## Maximum atomic spin moment and volume per atom computed for a set of crystals of space group Cmmm

This table holds the maximum atomic spin moment and volume per atom for 13 crystals of space group Cmmm. None of it is measured: the numbers were computed with PBE+U, using VASP 6.6.1.

```
crystal       max. spin moment of an atom (μB)  volume per atom (Å³)
Rb4MnFe3F12                               4.69                  15.5
Ba5Mn4MoO15                               3.81                  13.3
Gd3SiGe                                   7.17                  25.0
KMn2F7                                    3.85                  14.7
K2Ta5CrO15                                3.22                  13.4
Gd2AgC10                                  6.88                  11.5
Ba2La2Ni4O11                              1.49                  12.8
K2Nb5FeO15                                4.27                  13.5
MnCuF4                                    4.61                  12.6
Na4MgNi3F12                               1.85                  12.6
Sr4TaVO8                                  1.82                  14.6
Ta2VCrO8                                  2.94                  11.4
La4NiAgO8                                 1.61                  14.6
```

As far as this table goes, the volume per atom and the maximum atomic spin moment are not related in any obvious way. For Gd2AgC10 the volume per atom is 11.5 Å³ and the maximum atomic spin moment is 6.88 μB. For Ta2VCrO8 the volume per atom is almost the same, 11.4 Å³, but the maximum atomic spin moment is 2.94 μB.